Values of change in volume per atom, distance to the site's neighbours and density of states near the Fermi level for point defects in crystals that contain silicon

The table lists the change in volume per atom, distance to the site's neighbours and density of states near the Fermi level of 11 point defects in crystals that contain silicon, calculated with r2SCAN in the unnamed code.

| crystal | crystal structure | defect | change in volume (%) | mean distance to neighbours (Å) | DOS within 0.4 eV of the Fermi level (states/eV per atom) |
|---|---|---|---|---|---|
| Ba2SrSi6 | P-1 | Rb-doped, cell of 36 atoms | 0.6 | 3.7228 | 0.2 |
| YSi3 | I4/mmm | 12.5% Hf | -1.7 | 2.9014 | 0.3 |
| HfSi | Pnma | 12.5% Nb | -1.3 | 2.7146 | 0.3 |
| TiSi2 | Fddd | Ge-doped, cell of 36 atoms | 0.6 | 2.6923 | 0.3 |
| Si2GeSn | P-6m2 | Bi-doped, cell of 32 atoms | 0.8 | 2.6903 | 0.1 |
| Ta4SiC3 | P6_3/mmc | 25% As | 0.4 | 2.6473 | 0.3 |
| Si4Ge4PbC | Imm2 | 12.5% Sb | 4.9 | 2.5820 | 0.2 |
| Co2PdSi6 | P-3m1 | Mo-doped, cell of 36 atoms | 0.5 | 2.5302 | 0.3 |
| Co3NiSi8 | Cmmm | 12.5% Ge | 1.9 | 2.3461 | 0.3 |
| Ta6AlSiC4 | P-6m2 | O-doped, cell of 48 atoms | 0.1 | 2.3128 | 0.3 |
| Si4Ge3Sn4C5 | Pm | 20% P | 7.4 | 2.2763 | 0.2 |

The change in volume per atom of Si4Ge3Sn4C5 with 20% P, 7.4 %, is the largest in the table, and that of YSi3 with 12.5% Hf, -1.7 %, is the smallest. The change in volume per atom and the density of states near the Fermi level tend to move in opposite directions across the table. The tendency does not hold for Co3NiSi8 with 12.5% Ge and Rb-doped Ba2SrSi6: the change in volume per atom of Co3NiSi8 with 12.5% Ge is larger (1.9 % against 0.6 %), but its density of states near the Fermi level, 0.3 states/eV per atom, is higher than that of Rb-doped Ba2SrSi6, 0.2 states/eV per atom. A mean change in volume per atom of 4.4 % holds for the 3 crystals that contain germanium, and one of 0.1 % for the others.